### Calculated minimum direct gaps of crystals that contain aluminium

The following table gives minimum direct gaps for 18 crystals that contain aluminium. The values were obtained with LDA, as implemented in GPAW 26.7.0. Structural relaxation was done separately, with HSE06, before these calculations. The mean atomic mass is derived from the composition and does not depend on the calculations.

```
crystal            minimum direct gap (eV)  mean atomic mass (u)
AlBPN (P3m1)                          1.38                  20.7
Al4Sb2AsP (Cm)                        1.01                  57.2
AlAgHg2S4 (I-42m)                     0.42                  83.0
CaAl2O4 (P2_1/m)                      5.03                  22.6
AlN (rock salt)                       5.90                  20.5
NaAlHg2S4 (I-42m)                     0.99                  72.4
AlBiO3 (Cm)                           2.69                  56.8
ZnAlSbTe (R3m)                        0.98                  85.4
LaY2Al3O9 (Cm)                        2.32                  36.1
GaAlP2 (P3m1)                         1.46                  39.7
GaAlSb2 (P3m1)                        0.18                  85.1
Al2CuAuSe4 (I-4)                      0.47                  78.8
ScAlN2 (P4/mmm)                       0.59                  25.0
GaAlAs2 (P3m1)                        0.72                  61.6
AlAgS2 (P3m1)                         1.69                  49.7
AlN (wurtzite)                        4.26                  20.5
Al2O3 (R-3c)                          6.23                  20.4
AlSiP3 (Pnma)                         1.18                  29.6
```

The mean atomic mass and the minimum direct gap tend to run in opposite directions: a higher mean atomic mass usually comes with a smaller minimum direct gap. The tendency fails for AlBiO3 and ScAlN2. Although AlBiO3 has the higher mean atomic mass, 56.8 u against 25.0 u, its minimum direct gap of 2.69 eV is larger than the 0.59 eV of ScAlN2.